This entry lists 16 crystals of space group Pmmm together with their net spin moments per atom, which I obtained from PBEsol calculations in VASP. The geometries come from an earlier relaxation with PBE. The mean atomic mass is determined by the formula and is not a computed result. Whether all of these crystals can be made is not something these calculations show. Some of them have only been proposed on paper.

| crystal | mean atomic mass (u) | net moment per atom (μB) |
|---|---|---|
| FeNiPdIr | 103.3 | 1.2 |
| FeCoNi2Pd2Pt2 | 104.4 | 1.0 |
| CoNiPdPt | 104.8 | 0.9 |
| CoPdPtRu | 115.4 | 0.8 |
| Cr3FeC4 | 32.5 | 0.6 |
| NbCr3C4 | 37.1 | 0.5 |
| Cr3SiO8 | 26.0 | 0.5 |
| Cr3NiC4 | 32.8 | 0.5 |
| VCr3C4 | 31.9 | 0.3 |
| NbV2MoO8 | 34.9 | 0.3 |
| BaSrZrMnO6 | 46.7 | 0.3 |
| TaNbV2O8 | 42.0 | 0.3 |
| Ni2AuIr | 126.6 | 0.2 |
| HfTi2VO8 | 37.8 | 0.1 |
| MnFePt2 | 125.2 | 0.0 |
| CdFeO2 | 50.1 | 0.0 |

Mean net spin moment per atom: 1.0 μB over the 4 crystals that contain palladium, 0.3 μB over the rest. I see no clear relation between the mean atomic mass and the net spin moment per atom in this table.